### Computed formation energy, minimum optical phonon frequency and mean nearest-neighbour distance for a set of crystals of space group I-42m

This table contains 15 crystals of space group I-42m. For each, the formation energy, minimum optical phonon frequency and mean nearest-neighbour distance were calculated with MACE-MPA-0 in MACE 0.3.16.

```
crystal,formation energy (eV/atom),min. optical phonon at Γ (cm⁻¹),mean nearest-neighbour distance (Å)
LaYAl2O6,-3.435,-139,2.02
Sc2ZrPbO6,-2.923,-258,2.16
ZrTi2PbO6,-2.664,-194,2.10
SrCaHf2O6,-3.529,-127,2.18
KAg2PS4,-0.491,21,2.34
LaAl2BiO6,-2.825,-120,2.04
KScHf2O6,-3.282,-220,2.16
Zr2InAgO6,-2.366,-173,2.19
YTlSn2O6,-1.962,-167,2.20
ScGaCu2S4,-0.861,66,2.34
CsLaSn2O6,-2.103,-110,2.23
Zn2GaCuTe4,-0.402,55,2.64
SrCaTi2O6,-3.281,-114,2.09
NbGa4Fe2WGe4,-0.055,-40,2.49
Ta3GeO8,-2.515,-168,1.98
```

Across the table, the mean nearest-neighbour distance mostly increases with the formation energy. Compared with SrCaHf2O6, Ta3GeO8 has a higher formation energy (−2.515 eV/atom against −3.529 eV/atom) but a mean nearest-neighbour distance that is smaller (1.98 Å against 2.18 Å). This pair runs against the tendency. The formation energy ranges from −3.529 eV/atom for SrCaHf2O6 to −0.055 eV/atom for NbGa4Fe2WGe4. The table lists phonon frequencies, with imaginary frequencies entered as negative numbers. Any negative entry means the structure is not stable in this arrangement. The calculations say nothing about whether every crystal here can be made. Some have so far existed only on paper.